The values in the table were obtained from PBEsol calculations in Quantum ESPRESSO 7.5 and cover the volume per atom, formation energy, density and density of states near the Fermi level of 6 crystals of space group Cm.

```
crystal     volume per atom (Å³)  formation energy (eV/atom)  density (g/cm³)  DOS within 0.2 eV of the Fermi level (states/eV per atom)
Ti5WC3                      12.6                       −0.64             6.70                                                      0.608
ZnAlRe2Mo2                  14.5                       −0.04            12.50                                                      0.558
Hf5Se3S                     20.2                       −1.08            10.63                                                      0.457
WMoP3N                      13.0                       −0.39             8.24                                                      0.174
InB4Sb5                     20.3                        0.41             6.26                                                      0.138
Si2GeC                      14.8                        0.17             3.96                                                      0.127
```

The density of states near the Fermi level and the formation energy mostly ran in opposite directions: crystals with a higher density of states near the Fermi level generally showed a lower formation energy. The tendency did not hold for Ti5WC3 and Hf5Se3S. Although the density of states near the Fermi level of Ti5WC3 was higher (0.608 states/eV per atom, compared with 0.457 states/eV per atom), its formation energy came out higher (−0.64 eV/atom, compared with −1.08 eV/atom). In this set, the formation energy was highest for InB4Sb5, with 0.41 eV/atom, and lowest for Hf5Se3S, with −1.08 eV/atom.